This section collects density and volume per atom for 16 crystals that contain gallium. The values are results of AM05 calculations carried out with VASP 6.6.1. The mean atomic mass listed in the table is not a calculated result. It follows directly from the chemical formula.

| crystal | density (g/cm³) | volume per atom (Å³) | mean atomic mass (u) |
|---|---|---|---|
| Ga2Au (CdI2 type) | 10.92 | 17.1 | 112.1 |
| MgGa3Pt (I4mm) | 8.14 | 17.5 | 85.7 |
| SrGa3Pt (I4mm) | 8.11 | 20.1 | 98.4 |
| Cr2Ga (I4/mmm) | 7.99 | 12.0 | 57.9 |
| Ga12W (Im-3) | 7.93 | 16.4 | 78.5 |
| Ga12Mo (Im-3) | 7.27 | 16.4 | 71.7 |
| Al3GaRu2 (C2) | 7.14 | 13.7 | 58.8 |
| ScGaN2 (Fd-3m) | 5.75 | 10.3 | 35.7 |
| AlGaW2S8 (Cm) | 5.51 | 18.1 | 60.1 |
| ScGa3N4 (P-43m) | 5.34 | 12.1 | 38.8 |
| Ga3InSb2AsP (Cm) | 5.31 | 26.3 | 84.2 |
| Al2GaInN4 (I-4) | 5.19 | 11.8 | 36.8 |
| AlGaO3 (cubic perovskite) | 5.00 | 9.6 | 28.9 |
| GaInTeS (Pm) | 4.80 | 29.8 | 86.1 |
| AlGaO3 (Cm) | 4.79 | 10.0 | 28.9 |
| Al3GaSb2As2 (R3m) | 4.32 | 26.2 | 68.0 |

The mean atomic mass and the volume per atom tend to rise together: a higher mean atomic mass usually comes with a larger volume per atom. Not every pair follows the rule. For Ga2Au the mean atomic mass is 112.1 u and for Ga3InSb2AsP it is 84.2 u, yet the volume per atom of Ga2Au (17.1 Å³) is smaller than that of Ga3InSb2AsP (26.3 Å³). If the table is split into the 3 crystals that contain indium and the remainder, the mean volume per atom is 22.6 Å³ in the first group and 15.3 Å³ in the second.

Calculations of this kind do not show whether all of these crystals can be made, and some of them exist only on paper.